# Computed density and volume per atom of crystals of space group C2/c

The table below lists the density and volume per atom of 6 crystals of space group C2/c, calculated with PET-OMat-S in UPET 0.3.1. You do not need a calculation for the mean atomic mass: it is determined by the formula alone.

```
crystal   mean atomic mass (u)  density (g/cm³)  volume per atom (Å³)
TaAsO5                   47.98             5.50                 14.48
KFeS2                    39.77             2.74                 24.11
KFeTe2                   87.54             4.39                 33.14
KFeSe2                   63.22             3.76                 27.93
Mg3Al2N4                 20.32             3.05                 11.06
Al2SiO5                  20.26             3.87                  8.69
```

Crystals with a larger volume per atom tend to have a higher mean atomic mass as well. One exception is KFeS2, whose volume per atom of 24.11 Å³ is larger than the 14.48 Å³ of TaAsO5, whilst its mean atomic mass, 39.77 u, is lower than 47.98 u. The largest volume per atom in the table belongs to KFeTe2 and the smallest volume per atom to Al2SiO5.